**Crystals of space group R3m that contain nitrogen: elastic constant C33 and bulk modulus**

The values in the table are not measured but calculated: elastic constant C33 and bulk modulus for 11 crystals of space group R3m that contain nitrogen, obtained with PET-OMat-S in UPET 0.3.1.

```
crystal     C33 (GPa)  bulk modulus (GPa)
Al2In3Sb4N      91.50                  44
Ga2In2As3N     128.69                  63
Al4AsP2N       193.97                  86
Y3Sc3InN7      334.74                 167
GaBAsN         340.36                 129
Y3Sc3GaN7      350.66                 172
Y3Sc3AlN7      370.02                 174
TaMoN          388.18                 254
GaAlN2         394.89                 180
Hf2Ti2CN3      437.56                 249
HfTi3CN3       448.88                 255
```

If we order the crystals by elastic constant C33, the bulk modulus mostly increases along the list as well. Check GaBAsN and Y3Sc3InN7 for yourself. GaBAsN has the higher elastic constant C33 (340.36 GPa, against 334.74 GPa for Y3Sc3InN7), yet its bulk modulus (129 GPa) is lower than that of Y3Sc3InN7 (167 GPa).